### Calculated density and lattice parameter a of crystals with the zinc-blende structure that contain sulfur

Calculations with PET-OMat-S in UPET 0.3.1 give the density and lattice parameter a listed below for 11 crystals with the zinc-blende structure that contain sulfur. The column of mean atomic mass requires no calculation, as it is determined by the formula.

```
crystal,density (g/cm³),a (Å),mean atomic mass (u)
TiS,3.3,5.4508,40.0
NaS,1.4,6.3679,27.5
PbS,5.5,6.6294,119.6
AgS,5.0,5.6957,70.0
GdS,5.1,6.2546,94.7
YS,3.5,6.1264,60.5
CdS,4.6,5.9363,72.2
NiS,4.8,5.0218,45.4
PtS,9.5,5.4089,113.6
MgS,2.0,5.6961,28.2
ZnS,4.0,5.4474,48.7
```

Crystals with a higher density tend to have a higher mean atomic mass as well. One exception concerns NiS and YS. The density is higher for NiS (4.8 g/cm³) than for YS (3.5 g/cm³), while the mean atomic mass of NiS, at 45.4 u, is lower than that of YS, at 60.5 u.

Although its atoms are heavier, YS is the less dense of the two. The reason is that they take up more room, with a volume per atom of 28.7 Å³ against 15.8 Å³ for NiS. Of all crystals listed, PtS has the highest density (9.5 g/cm³), while NaS has the lowest (1.4 g/cm³).